We calculated the formation energy, band gap and lattice parameter a of 9 crystals of space group R-3m that contain selenium. The method was vdW-DF-cx, and the program was SIESTA.

| crystal | formation energy (eV/atom) | band gap (eV) | a (Å) |
|---|---|---|---|
| MgCdSe2 | -0.935 | 0.73 | 3.9623 |
| MgZnSe2 | -0.904 | 0.59 | 3.8414 |
| NaBiSe2 | -0.807 | 1.19 | 4.2089 |
| LiBiSe2 | -0.798 | 1.00 | 4.1234 |
| MgHgSe2 | -0.757 | 0.00 | 3.9906 |
| TlBiSe2 | -0.486 | 0.20 | 4.2857 |
| Bi2Te2Se | -0.328 | 0.16 | 4.3400 |
| Sb2Se3 | -0.297 | 0.00 | 4.0788 |
| Ga2Te2Se | -0.261 | 0.00 | 4.0150 |

In this table, the band gap mostly falls as the formation energy rises. A few crystals may depart from this. NaBiSe2 and MgCdSe2 run against this trend. NaBiSe2 has the higher formation energy (-0.807 eV/atom against -0.935 eV/atom). Yet its band gap is larger, at 1.19 eV against 0.73 eV.